# Lattice parameter a, density and maximum zone-centre phonon frequency without LO shift of crystals of space group P3m1 that contain sulfur

16 crystals of space group P3m1 that contain sulfur listed. Their lattice parameter a, density and maximum zone-centre phonon frequency without LO shift were calculated with PET-OMAD-S, run in UPET 0.3.1.

| crystal | a (Å) | density (g/cm³) | max. phonon at Γ, no LO shift (cm⁻¹) |
|---|---|---|---|
| Mg2TeS | 4.28 | 3.1 | 337.6 |
| ZnBeS2 | 3.60 | 3.4 | 569.1 |
| CaZn3S4 | 3.88 | 3.5 | 375.9 |
| Mg2Zn2TeS3 | 4.00 | 3.6 | 385.8 |
| MgZn2CdS4 | 3.91 | 3.8 | 384.1 |
| Mg3Zn3Se5S | 4.04 | 4.1 | 333.7 |
| MgCd2TeS2 | 4.23 | 4.5 | 297.5 |
| Zn6Cd2SeS7 | 3.88 | 4.6 | 338.1 |
| MgCd3Te2S2 | 4.33 | 4.9 | 341.8 |
| ZnCd2TeS2 | 4.14 | 5.2 | 301.9 |
| Zn3HgSeS3 | 3.89 | 5.6 | 327.7 |
| Cd2HgSeS2 | 4.19 | 6.0 | 283.5 |
| Zn3Pb3Se5S | 4.01 | 6.2 | 269.7 |
| Zn3Hg3TeS5 | 4.04 | 6.4 | 327.1 |
| LuCuS2 | 3.79 | 6.7 | 324.7 |
| HgBiS2 | 3.95 | 7.2 | 276.9 |

The density of HgBiS2 is the highest here, 7.2 g/cm³. That of Mg2TeS is the lowest, 3.1 g/cm³. Trend: higher maximum zone-centre phonon frequency without LO shift, lower density. It holds for most rows, not all. Not all pairs follow. For MgZn2CdS4, maximum zone-centre phonon frequency without LO shift is 384.1 cm⁻¹ and density is 3.8 g/cm³. For Mg2TeS, maximum zone-centre phonon frequency without LO shift is 337.6 cm⁻¹ and density is 3.1 g/cm³. So the higher maximum zone-centre phonon frequency without LO shift comes with the higher density here.